Substitution energy, density of states near the Fermi level and distance to the site's neighbours of point defects in crystals that contain silver

Listed are 10 point defects in crystals that contain silver and their substitution energy, density of states near the Fermi level and distance to the site's neighbours. The calculations used HSE06 and were carried out in the unnamed plane-wave code.

| crystal | crystal structure | defect | substitution energy (eV) | DOS within 0.4 eV of the Fermi level (states/eV per atom) | mean distance to neighbours (Å) |
|---|---|---|---|---|---|
| AgAu3 | I4/mmm | Li-doped, cell of 32 atoms | -1.013 | 0.24 | 2.88 |
| Ag | P6_3/mmc | Li-doped, cell of 36 atoms | -0.527 | 0.24 | 2.91 |
| Ag3Pt | Cu3Au type | Pd-doped, cell of 32 atoms | -0.373 | 0.23 | 2.88 |
| ZrAg5 | P4/mmm | Cd-doped, cell of 24 atoms | -0.243 | 0.45 | 3.01 |
| TiAg | P4/nmm | In-doped, cell of 32 atoms | -0.231 | 0.36 | 2.96 |
| Ag4SnBi | F-43m | In-doped, cell of 24 atoms | -0.141 | 0.29 | 3.33 |
| AgPt3 | Cu3Au type | Pd-doped, cell of 32 atoms | -0.109 | 0.63 | 2.80 |
| In2Ag | I4/mcm | Cu-doped, cell of 24 atoms | 0.071 | 0.34 | 2.88 |
| BaMgAgGe2 | I-4m2 | In-doped, cell of 45 atoms | 0.337 | 0.23 | 2.84 |
| Ag3Au | I4/mmm | Cu-doped, cell of 32 atoms | 0.448 | 0.23 | 2.88 |

Knowing the density of states near the Fermi level of a crystal here says little about its distance to the site's neighbours.